The table below lists the band gap and effective electron mass of 6 single layers, calculated with PW91 in FLEUR. All structures were first relaxed using PBEsol, and the present calculations were performed on these relaxed structures.

| crystal | band gap (eV) | electron mass (mₑ) |
|---|---|---|
| CuSbBr4 | 0.610 | 0.360 |
| Ge2Sn2Se3S5 | 0.579 | 0.381 |
| GeSnS4 | 0.995 | 0.416 |
| AgSbBr4 | 1.378 | 0.424 |
| NaSbBr4 | 2.027 | 0.470 |
| ZnCdF4 | 4.029 | 0.560 |

Crystals with a larger band gap tend to have a larger effective electron mass as well, although the trend is not without exceptions. One departure from the trend concerns CuSbBr4 and Ge2Sn2Se3S5. With 0.610 eV against 0.579 eV, CuSbBr4 has the larger band gap, but its effective electron mass (0.360 mₑ) is smaller than that of Ge2Sn2Se3S5 (0.381 mₑ). ZnCdF4 shows the largest band gap in the set, 4.029 eV, while the smallest band gap, 0.579 eV, is found for Ge2Sn2Se3S5.